### A table of change in volume per atom, maximum atomic spin moment and distance to the site's neighbours for point defects in crystals that contain nitrogen

For this part of the report we calculated the change in volume per atom, maximum atomic spin moment and distance to the site's neighbours of 10 point defects in crystals that contain nitrogen using HSE06 in the unnamed code, and the results are collected in the table.

```json
[
  {"crystal": "Mg2PN3", "crystal structure": "Cmc2_1", "defect": "12.5% Sb", "change in volume (%)": 5.033, "max. spin moment of an atom (μB)": 0.17, "mean distance to neighbours (Å)": 2.44},
  {"crystal": "MgSiN2", "crystal structure": "Pna2_1", "defect": "12.5% Sb", "change in volume (%)": 3.565, "max. spin moment of an atom (μB)": 0.21, "mean distance to neighbours (Å)": 2.40},
  {"crystal": "Mg2AsN3", "crystal structure": "Cmc2_1", "defect": "Se-doped, cell of 48 atoms", "change in volume (%)": 3.948, "max. spin moment of an atom (μB)": 0.28, "mean distance to neighbours (Å)": 2.34},
  {"crystal": "HfN", "crystal structure": "rock salt", "defect": "Mn-doped, cell of 32 atoms", "change in volume (%)": -0.258, "max. spin moment of an atom (μB)": 4.27, "mean distance to neighbours (Å)": 2.27},
  {"crystal": "GaN", "crystal structure": "wurtzite", "defect": "Pt-doped, cell of 36 atoms", "change in volume (%)": 1.464, "max. spin moment of an atom (μB)": 1.25, "mean distance to neighbours (Å)": 2.10},
  {"crystal": "SiN2", "crystal structure": "Pa-3", "defect": "Nb-doped, cell of 48 atoms", "change in volume (%)": 3.021, "max. spin moment of an atom (μB)": 0.54, "mean distance to neighbours (Å)": 2.07},
  {"crystal": "TaNO", "crystal structure": "C2/m", "defect": "Ge-doped, cell of 36 atoms", "change in volume (%)": -0.851, "max. spin moment of an atom (μB)": 0.60, "mean distance to neighbours (Å)": 2.02},
  {"crystal": "Si3N4", "crystal structure": "P6_3/m", "defect": "Mn-doped, cell of 42 atoms", "change in volume (%)": 1.016, "max. spin moment of an atom (μB)": 2.54, "mean distance to neighbours (Å)": 1.83},
  {"crystal": "BN", "crystal structure": "wurtzite", "defect": "Ni-doped, cell of 72 atoms", "change in volume (%)": 2.078, "max. spin moment of an atom (μB)": 1.72, "mean distance to neighbours (Å)": 1.79},
  {"crystal": "Mg3BN3", "crystal structure": "P6_3/mmc", "defect": "25% Ge", "change in volume (%)": 2.572, "max. spin moment of an atom (μB)": 0.20, "mean distance to neighbours (Å)": 1.77}
]
```

Crystals with a larger change in volume per atom mostly have a smaller maximum atomic spin moment. One case that goes against this is Se-doped Mg2AsN3 compared with Mg3BN3 with 25% Ge. With a change in volume per atom of 3.948 % against 2.572 %, Se-doped Mg2AsN3 has the larger change in volume per atom, but its maximum atomic spin moment of 0.28 μB is larger than the 0.20 μB of Mg3BN3 with 25% Ge. Mn-doped Si3N4 and Ge-doped TaNO also break the pattern: Mn-doped Si3N4 has the larger change in volume per atom (1.016 % against -0.851 %), yet its maximum atomic spin moment of 2.54 μB is larger than the 0.60 μB of Ge-doped TaNO. For the 4 crystals in the table that contain magnesium, the mean change in volume per atom comes to 3.780 %. For all the others it is 1.078 %. Of all the crystals in the table, Mg2PN3 with 12.5% Sb has the largest change in volume per atom (5.033 %) and Ge-doped TaNO the smallest (-0.851 %).